# Density, formation energy and mean nearest-neighbour distance of crystals of space group P2_1

The table lists density, formation energy and mean nearest-neighbour distance for 9 crystals of space group P2_1. All values were calculated with MACE-MPA-0 in MACE.

```
crystal    density (g/cm³)  formation energy (eV/atom)  mean nearest-neighbour distance (Å)
TiSiO4                1.86                       -3.04                                1.657
AlPO4                 2.06                       -2.84                                1.569
NaAgGeS3              3.37                       -0.53                                2.364
GeSnO4                3.88                       -1.65                                1.832
Co2GeSeS2             6.24                       -0.35                                2.294
FePdSi2               7.43                       -0.42                                2.350
NiPdSiGe              7.72                       -0.42                                2.385
Co2SiGe               7.86                       -0.39                                2.340
CoNiGe2               8.68                       -0.20                                2.413
```

At the top of the range in formation energy stands CoNiGe2 with -0.20 eV/atom. At the bottom stands TiSiO4 with -3.04 eV/atom. On the whole, formation energy follows density: where the density is higher, the formation energy tends to be higher. The trend does not hold for NiPdSiGe and Co2GeSeS2. Although the density of NiPdSiGe is higher (7.72 g/cm³ versus 6.24 g/cm³), its formation energy is lower (-0.42 eV/atom versus -0.35 eV/atom).